**Calculated ionisation energy, minimum direct gap and electron affinity of single layers**

Listed here are ionisation energy, minimum direct gap and electron affinity for 14 single layers. The values were obtained from calculations with optB86b-vdW in VASP 6.6.1. The calculations were performed on structures relaxed in advance with PBE+D3(BJ).

```
crystal	ionisation energy (eV)	minimum direct gap (eV)	electron affinity (eV)
LaIO	6.67	3.4	3.3
NaGeI3	6.09	2.9	3.3
YCl3	8.43	5.0	3.5
MgAu2SiS4	5.44	1.9	3.6
MgCdCl4	8.02	4.2	3.9
BiI3	6.58	2.6	4.0
Sb2Te3	4.92	0.8	4.1
WMoS4	5.97	1.8	4.2
MoS2	6.08	1.8	4.3
PtSnS4	6.22	1.7	5.0
AgNO2	6.56	1.9	5.2
SnS2	6.87	1.8	5.4
Zr2HfS6	6.50	1.2	5.4
Hf2TiS6	6.26	0.5	5.7
```

- In general, the electron affinity is smaller where the minimum direct gap is larger.
- One exception is given by AgNO2 and Sb2Te3, with values of minimum direct gap of 1.9 eV and 0.8 eV and values of electron affinity of 5.2 eV and 4.1 eV. Here the crystal with the larger minimum direct gap, AgNO2, has the larger electron affinity.
- Another exception is found for MgCdCl4 and NaGeI3. Although MgCdCl4 has the larger minimum direct gap (4.2 eV against 2.9 eV), its electron affinity of 3.9 eV is larger than that of NaGeI3 (3.3 eV).
- The mean minimum direct gap is 1.5 eV for the 7 crystals that contain sulfur and 3.0 eV for all others.
- The minimum direct gap is largest for YCl3 and smallest for Hf2TiS6, with values of 5.0 eV and 0.5 eV respectively.